Net spin moment per atom and shear modulus across crystals of two elements

Here are 7 crystals of two elements with their net spin moment per atom and shear modulus. These values come from r2SCAN calculations run in VASP 6.6.1.

\begin{tabular}{lrr}
\hline
crystal & net moment per atom (μB) & shear modulus (GPa) \\
\hline
NiO (rock salt) & 1.000 & 99.09 \\
MnNi3 (Cu3Au type) & 1.385 & 97.33 \\
CoNi3 (Cu3Au type) & 1.036 & 71.86 \\
Gd2O3 (P-4m2) & 2.800 & 46.76 \\
MnAg3 (Cu3Au type) & 1.145 & 32.91 \\
EuTe (rock salt) & 3.500 & 24.19 \\
MnSe (zinc blende) & 2.500 & 14.30 \\
\hline
\end{tabular}

As a rough rule, crystals with a higher shear modulus here tend to have a smaller net spin moment per atom, though not in every case. MnNi3 and CoNi3 go against the trend. The shear modulus is higher for MnNi3 (97.33 GPa versus 71.86 GPa), but the net spin moment per atom of MnNi3 (1.385 μB) is larger than that of CoNi3 (1.036 μB).

The shear modulus ranges from 14.30 GPa for MnSe up to 99.09 GPa for NiO. If you take the 3 entries that contain nickel, their shear modulus averages 89.43 GPa. For the others the average is 29.54 GPa.